Table of density and mean nearest-neighbour distance: crystals that contain gold

The density and mean nearest-neighbour distance below were calculated for 10 crystals that contain gold with r2SCAN, using VASP 6.6.1.

| crystal | density (g/cm³) | mean nearest-neighbour distance (Å) |
|---|---|---|
| AgAu (CsCl type) | 14.37 | 2.8386 |
| CuAu2Bi (Heusler) | 14.21 | 2.9353 |
| Mn6AuIr (P-6m2) | 12.71 | 2.3999 |
| InCu2Au2Bi (I4mm) | 12.31 | 2.6993 |
| AlAgAu (R3m) | 10.95 | 2.6732 |
| CuAu2Sn3 (C2/m) | 10.47 | 2.7030 |
| In4NiAg6Au (Cm) | 10.33 | 2.8337 |
| In3Au (P4/mmm) | 9.51 | 3.0481 |
| Ga2CuAuO4 (P-6m2) | 8.35 | 1.9538 |
| Ca2AuSb (Heusler) | 6.28 | 3.2475 |

- Density ranges from 6.28 g/cm³ for Ca2AuSb to 14.37 g/cm³ for AgAu.
- The density does not follow the mean nearest-neighbour distance in any clear way.
- With almost equal mean nearest-neighbour distances, 2.8386 Å and 2.8337 Å, AgAu and In4NiAg6Au still differ clearly in density: 14.37 g/cm³ against 10.33 g/cm³.

Whether each of these crystals can be made is not shown by such calculations, and some are known only on paper.